What you see in the table are the band gap and effective electron mass of 12 crystals of three elements, calculated with WC using FLEUR. The crystal structures were relaxed beforehand with r2SCAN, and these calculations start from those structures. The mean atomic mass is not a calculated result. It follows directly from the formula.

```json
[
  {"crystal": "Ba2AuP", "structure": "Heusler", "band gap (eV)": 0.58, "mean atomic mass (u)": 125.65, "electron mass (mₑ)": 0.138},
  {"crystal": "Sr2AuP", "structure": "Heusler", "band gap (eV)": 0.53, "mean atomic mass (u)": 100.80, "electron mass (mₑ)": 0.142},
  {"crystal": "Ca2AuP", "structure": "Heusler", "band gap (eV)": 0.31, "mean atomic mass (u)": 77.03, "electron mass (mₑ)": 0.143},
  {"crystal": "ScInN2", "structure": "R3m", "band gap (eV)": 1.19, "mean atomic mass (u)": 46.95, "electron mass (mₑ)": 0.192},
  {"crystal": "AlAuS2", "structure": "P6_3/mmc", "band gap (eV)": 1.46, "mean atomic mass (u)": 72.02, "electron mass (mₑ)": 0.297},
  {"crystal": "Sc2CdO4", "structure": "spinel", "band gap (eV)": 2.74, "mean atomic mass (u)": 38.05, "electron mass (mₑ)": 0.352},
  {"crystal": "Na3LiO2", "structure": "Pn-3m", "band gap (eV)": 2.48, "mean atomic mass (u)": 17.98, "electron mass (mₑ)": 0.376},
  {"crystal": "BeAl2C2", "structure": "P-3m1", "band gap (eV)": 1.04, "mean atomic mass (u)": 17.40, "electron mass (mₑ)": 0.376},
  {"crystal": "Sc3C2Br", "structure": "P-3m1", "band gap (eV)": 0.52, "mean atomic mass (u)": 39.80, "electron mass (mₑ)": 0.393},
  {"crystal": "GaB3N4", "structure": "P-43m", "band gap (eV)": 3.63, "mean atomic mass (u)": 19.77, "electron mass (mₑ)": 0.500},
  {"crystal": "Sr2CaO3", "structure": "P-3m1", "band gap (eV)": 3.26, "mean atomic mass (u)": 43.89, "electron mass (mₑ)": 0.527},
  {"crystal": "LaScO3", "structure": "P-6m2", "band gap (eV)": 1.50, "mean atomic mass (u)": 46.37, "electron mass (mₑ)": 0.533}
]
```

The effective electron mass is largest for LaScO3 (0.533 mₑ) and smallest for Ba2AuP (0.138 mₑ). Roughly speaking, the crystals with the higher mean atomic mass are the ones with the smaller effective electron mass, though there are exceptions.

Not every pair fits. For LaScO3 the mean atomic mass is 46.37 u and for Na3LiO2 it is 17.98 u, so LaScO3 is ahead there. Its effective electron mass, however, is larger: 0.533 mₑ for LaScO3, 0.376 mₑ for Na3LiO2. The 3 crystals that contain phosphorus have a mean effective electron mass of 0.141 mₑ. For the rest, the mean is 0.394 mₑ. Calculated with WC, band gaps tend to be smaller than what is measured.